Computed formation energy and band gap of crystals that contain oxygen

We computed formation energy and band gap with LDA in GPAW for 11 crystals that contain oxygen, and the table gives the results. Unlike the other columns, the mean atomic mass needs no calculation, since the formula fixes it. With LDA, calculated band gaps usually come out below the measured ones.

| crystal | structure | mean atomic mass (u) | formation energy (eV/atom) | band gap (eV) |
|---|---|---|---|---|
| ReWMo2O12 | Imm2 | 47 | -2.285 | 0.0 |
| NbAlPb2O6 | Fm-3m | 63 | -2.493 | 2.5 |
| TiO2 | I4/mmm | 27 | -3.346 | 1.5 |
| ZrPb2O4 | I4/mmm | 81 | -2.267 | 1.7 |
| NaLaZr2O6 | Fm-3m | 44 | -3.411 | 2.7 |
| Mg2CdO3 | P-3m1 | 35 | -2.408 | 2.3 |
| ZrHfO4 | P-4m2 | 56 | -3.871 | 4.2 |
| InAgO2 | R-3m | 64 | -1.270 | 0.4 |
| ZrGe2SnO6 | P4/mmm | 45 | -1.849 | 1.4 |
| LuVO4 | I4_1/amd | 48 | -3.312 | 3.0 |
| Mn2P2O7 | P2_1/c | 26 | -2.087 | 1.2 |

The formation energy and the band gap tend to move in opposite directions: where the formation energy is higher, the band gap is mostly smaller. The tendency does not hold for ZrGe2SnO6 compared with ReWMo2O12. Although the formation energy of ZrGe2SnO6 is higher, at -1.849 eV/atom against -2.285 eV/atom, its band gap of 1.4 eV is larger than the 0.0 eV of ReWMo2O12. At one end of the band gap range we find ZrHfO4 with 4.2 eV, and at the other end ReWMo2O12 with 0.0 eV. Compare ReWMo2O12 and ZrPb2O4: almost equal in formation energy (-2.285 eV/atom against -2.267 eV/atom), but well apart in band gap (0.0 eV against 1.7 eV).